**Calculated work function, mean nearest-neighbour distance and net spin moment per atom of films with (110) faces that contain nickel**

We calculated the work function, mean nearest-neighbour distance and net spin moment per atom for 8 films with (110) faces that contain nickel and collected the results in the table below. The method was WC, and the program was SIESTA 5.4.2.

```
crystal        crystal structure                     film  work function (eV)  mean nearest-neighbour distance (Å)  net moment per atom (μB)
Cd3Ni2O5(110)                  –   9 Å, Ni at the surface               5.129                                 1.99                      0.21
NiCu(110)                 P4/mmm                    3.5 Å               4.895                                 2.39                      0.28
Fe2Ni3Ru(110)                  –  10 Å, Ru at the surface               4.783                                 2.45                      1.36
AlFe2Ni3(110)                  –  10 Å, Al at the surface               4.473                                 2.46                      1.04
FeNi(110)                 P4/mmm                    5.2 Å               4.382                                 2.45                      1.78
MnFeNi(110)                    –   8 Å, Fe at the surface               4.190                                 2.43                      2.32
MnNi2(110)                     –   8 Å, Ni at the surface               4.168                                 2.39                      1.54
MnFe2Ni3(110)                  –  10 Å, Mn at the surface               4.132                                 2.45                      1.84
```

The largest net spin moment per atom in the table belonged to MnFeNi(110), with 2.32 μB, and the smallest to Cd3Ni2O5(110), with 0.21 μB. When we sorted the crystals by work function, the net spin moment per atom mostly went the other way: where the work function was larger, the net spin moment per atom was usually smaller.

The trend breaks for Fe2Ni3Ru(110) and AlFe2Ni3(110). Although the work function of Fe2Ni3Ru(110) is larger (4.783 eV, compared with 4.473 eV for AlFe2Ni3(110)), the net spin moment per atom of Fe2Ni3Ru(110) is larger (1.36 μB, compared with 1.04 μB). The 5 crystals that contain iron had a mean net spin moment per atom of 1.67 μB. For the other crystals the mean was 0.68 μB.